For 10 point defects in crystals that contain nickel, the table reports density of states near the Fermi level, outward shift of the neighbours and defect formation energy. All entries come from PBE calculations run in VASP.

| crystal | crystal structure | defect | DOS within 0.4 eV of the Fermi level (states/eV per atom) | mean outward shift of neighbours (Å) | defect formation energy (eV) |
|---|---|---|---|---|---|
| TiCdNiTe4 | – | Cd vacancy, sheet, cell of 27 atoms | 0.871 | -0.204 | 0.47 |
| Co3NiSi8 | Pmmm | Si vacancy (next to 4 Co), cell of 23 atoms | 0.353 | -0.093 | 2.20 |
| Co2NiSi6 | P-3m1 | Ni vacancy, cell of 35 atoms | 0.280 | -0.077 | 2.46 |
| NiS | NiAs type | Ni vacancy, cell of 35 atoms | 0.750 | -0.045 | -0.48 |
| TiTaNi4 | F-43m | Ni-on-Ta antisite, cell of 24 atoms | 1.144 | -0.042 | -0.31 |
| ZnNi | P4/mmm | Ni vacancy, cell of 31 atoms | 0.409 | -0.018 | 0.96 |
| CaNi2Si2 | I4/mmm | Ca vacancy, cell of 24 atoms | 0.618 | -0.009 | 3.45 |
| MnInNi2 | Heusler | Mn vacancy, cell of 31 atoms | 0.706 | 0.046 | 1.45 |
| Al2NiAgRu | I4mm | Al-on-Ru antisite, cell of 25 atoms | 0.414 | 0.067 | -0.31 |
| AlNiCuAg | F-43m | Ag-on-Cu antisite, cell of 32 atoms | 0.406 | 0.077 | 0.43 |

Sorted by defect formation energy, the crystals fall in no recognizable order of outward shift of the neighbours. Values of outward shift of the neighbours range from -0.204 Å for the Cd vacancy in TiCdNiTe4 up to 0.077 Å for the Ag-on-Cu antisite in AlNiCuAg. All defects are neutral. Their energies refer to atoms exchanged with the pure elements.